### Table of ionisation energy and band gap for films that contain magnesium

The 15 films that contain magnesium below are listed with their ionisation energy and band gap, computed by HSE03 in VASP 6.6.1. The geometries were taken from a prior relaxation with PBEsol.

```
crystal          crystal structure                    film  ionisation energy (eV)  band gap (eV)
Mg2SeS(11-20)                 R-3m                   9.4 Å                   5.300            1.8
Mg2BrCl3(11-20)              P-6m2                   4.3 Å                   7.768            4.7
MgHg2SeS2(100)               I-4m2                   6.3 Å                   5.839            1.7
SrMgTi2O6(0001)                  –  9 Å, Sr at the surface                   3.987            3.2
MgZnHgTe3(100)                Imm2                  11.2 Å                   5.562            1.8
MgO(10-10)                wurtzite                   5.7 Å                   6.513            4.1
MgTi2SnO6(0001)                  –  9 Å, Sn at the surface                   6.362            3.8
MgTiO3(0001)                   R-3                  18.5 Å                   6.870            5.0
MgZnO2(110)                 P4/mmm                   8.5 Å                   5.400            2.6
MgZn3O4(11-20)                P3m1                   8.1 Å                   6.822            3.1
Mg4CdS5(100)                 I-4m2                   4.0 Å                   6.772            3.7
MgTi2GeO6(0001)                  –  9 Å, Ge at the surface                   6.688            3.3
MgGeN2(100)                 Pna2_1                   5.5 Å                   5.535            2.4
YbMg2Sb2(0001)               P-3m1                  22.2 Å                   4.064            1.4
Mg3Bi2(11-20)                P-3m1                   4.7 Å                   4.699            1.3
```

Crystals with a larger band gap tend to have a higher ionisation energy. An exception is SrMgTi2O6(0001): its band gap is larger than that of MgHg2SeS2(100) (3.2 eV against 1.7 eV), yet its ionisation energy is lower (3.987 eV against 5.839 eV). Another exception concerns MgTi2SnO6(0001) and MgZn3O4(11-20). Although MgTi2SnO6(0001) has a larger band gap than MgZn3O4(11-20) (3.8 eV against 3.1 eV), its ionisation energy is lower: 6.362 eV against 6.822 eV. The ionisation energy ranges from 3.987 eV for SrMgTi2O6(0001) to 7.768 eV for Mg2BrCl3(11-20).